# Calculated maximum atomic spin moment and work function for films that contain cobalt

For 6 films that contain cobalt, the table gives the maximum atomic spin moment and work function as calculated with r2SCAN. The calculations were run in VASP.

```
crystal          crystal structure    film  max. spin moment of an atom (μB)  work function (eV)
CoPt3(111)              Cu3Au type  11.1 Å                              2.29                5.32
FeCo4Ni4(001)               I4/mmm   6.9 Å                              3.22                4.62
TaAlCo2(110)               Heusler   6.2 Å                              1.07                4.57
CoCuSn2(10-10)               P-3m1   3.4 Å                              1.89                4.54
CoGe(001)                    P2_13   9.3 Å                              1.14                4.52
FeCo8Ni3(10-10)              P-31m  11.1 Å                              2.83                4.47
```

I don't see a clear connection between the work function and the maximum atomic spin moment in these results. The smallest work function belongs to FeCo8Ni3(10-10), at 4.47 eV. The largest belongs to CoPt3(111), at 5.32 eV.